## Screening results: mean nearest-neighbour distance and density for crystals of two elements

Using the chgnet package with CHGNet 0.3.0, we computed the mean nearest-neighbour distance and density for a set of 14 crystals of two elements, listed in the table that follows. One column, the mean atomic mass, is simply worked out from the formula rather than calculated.

```
crystal,mean atomic mass (u),mean nearest-neighbour distance (Å),density (g/cm³)
LaPb3 (Cu3Au type),190.1,3.52,10.217
SnO2 (P2_13),50.2,1.95,4.032
AlCu (CsCl type),45.3,2.59,5.637
HfSi (Pnma),103.3,2.58,9.997
BP (zinc blende),20.9,1.97,2.963
WSn2 (P6_422),140.4,2.90,11.451
NaCl (rock salt),29.2,2.85,2.100
Cu3Ru2 (R-3m),78.6,2.59,10.060
CdTe (wurtzite),120.0,2.87,5.450
EuSi2 (I4_1/amd),69.4,2.63,5.527
NiCu (P-6m2),61.1,2.49,9.026
CaNi5 (P6/mmm),55.6,2.49,6.782
Cu2Ir (I4/mmm),106.4,2.61,13.540
NbC (WC type),52.5,2.29,7.348
```

Among these crystals, LaPb3 has the largest mean nearest-neighbour distance, at 3.52 Å, while SnO2 has the smallest mean nearest-neighbour distance, at 1.95 Å. The mean nearest-neighbour distance and the mean atomic mass follow each other fairly well. A larger mean nearest-neighbour distance usually means a higher mean atomic mass. Compare NaCl with HfSi: the mean nearest-neighbour distance is larger for NaCl (2.85 Å against 2.58 Å), while the mean atomic mass is lower (29.2 u against 103.3 u). We also see an exception in AlCu compared with NiCu. At 2.59 Å, AlCu has a larger mean nearest-neighbour distance than NiCu (2.49 Å), but a lower mean atomic mass (45.3 u against 61.1 u). The mean nearest-neighbour distance hardly separates NaCl from CdTe (2.85 Å against 2.87 Å), while the mean atomic mass does, at 29.2 u and 120.0 u.